Crystals that contain aluminium: estimated Vickers hardness and volume per atom

These 12 crystals that contain aluminium are listed with their estimated Vickers hardness and volume per atom, which we calculated with PBE in VASP.

```json
[
  {"crystal": "GaAlN2", "structure": "P3m1", "estimated Vickers hardness (GPa)": 16.9, "volume per atom (Å³)": 11.2},
  {"crystal": "Al2InN3", "structure": "Cmc2_1", "estimated Vickers hardness (GPa)": 14.4, "volume per atom (Å³)": 12.2},
  {"crystal": "Al2InN3", "structure": "P3m1", "estimated Vickers hardness (GPa)": 12.9, "volume per atom (Å³)": 12.4},
  {"crystal": "AlIn3N4", "structure": "P-43m", "estimated Vickers hardness (GPa)": 9.8, "volume per atom (Å³)": 14.5},
  {"crystal": "AlGa2P2N", "structure": "Cm", "estimated Vickers hardness (GPa)": 8.9, "volume per atom (Å³)": 17.3},
  {"crystal": "Al3BAs4", "structure": "P-43m", "estimated Vickers hardness (GPa)": 7.4, "volume per atom (Å³)": 21.0},
  {"crystal": "Al5GaAs4P2", "structure": "Cm", "estimated Vickers hardness (GPa)": 6.4, "volume per atom (Å³)": 22.6},
  {"crystal": "Al5SbAs3P", "structure": "R3m", "estimated Vickers hardness (GPa)": 5.7, "volume per atom (Å³)": 24.2},
  {"crystal": "AlIn2P3", "structure": "I-4m2", "estimated Vickers hardness (GPa)": 5.4, "volume per atom (Å³)": 24.4},
  {"crystal": "Al3SbAs2", "structure": "Imm2", "estimated Vickers hardness (GPa)": 5.3, "volume per atom (Å³)": 25.6},
  {"crystal": "Al2SbAs", "structure": "R3m", "estimated Vickers hardness (GPa)": 5.0, "volume per atom (Å³)": 26.8},
  {"crystal": "AlGa2InSb4", "structure": "Cm", "estimated Vickers hardness (GPa)": 3.8, "volume per atom (Å³)": 31.6}
]
```

Looking at estimated Vickers hardness, the range runs from 3.8 GPa for AlGa2InSb4 up to 16.9 GPa for GaAlN2. There is no exception here: the order by volume per atom is the reverse of the order by estimated Vickers hardness. Split the table: the 5 crystals that contain nitrogen average 12.6 GPa in estimated Vickers hardness, the remaining ones 5.6 GPa.